The values in this table were calculated, not taken from elsewhere: minimum direct gaps for 13 crystals that contain germanium, from PBE runs in GPAW. I used structures that had been relaxed beforehand with PBEsol. I took the mean atomic mass directly from the formula, as it did not come out of the calculations.

```
crystal,mean atomic mass (u),minimum direct gap (eV)
Zr2SiGeO8 (C2),34.26,4.7
Al4GeO8 (C2/m),23.73,4.0
Si3GeO8 (C2/m),23.74,3.9
SiGeO4 (P321),27.45,3.7
Si3Ge3N8 (C2),29.59,3.0
Ca2TiGeO6 (P4/mmm),29.66,2.5
Hf3Ge3N8 (R3),61.82,2.4
SiGeSnN4 (Cm),39.35,1.2
Si11Ge (P3m1),31.80,0.9
Sc2Ge2Te3Se2 (Cm),86.21,0.9
Si10Ge5Sn (P1),47.67,0.5
Si4GeSn (Imm2),50.61,0.3
Ru4Si3Ge (R3),70.15,0.3
```

For the 5 crystals that contain oxygen, the minimum direct gap averaged 3.8 eV, compared with 1.2 eV for the remaining ones. There was a general tendency for a higher mean atomic mass to go with a smaller minimum direct gap. One exception was Zr2SiGeO8: its mean atomic mass was higher than that of SiGeO4 (34.26 u against 27.45 u), yet its minimum direct gap was larger (4.7 eV against 3.7 eV). The comparison of Sc2Ge2Te3Se2 with Si4GeSn was one more case that did not follow the trend. The mean atomic mass was higher for Sc2Ge2Te3Se2, at 86.21 u compared with 50.61 u for Si4GeSn, yet the minimum direct gap of Sc2Ge2Te3Se2 was larger, at 0.9 eV compared with 0.3 eV.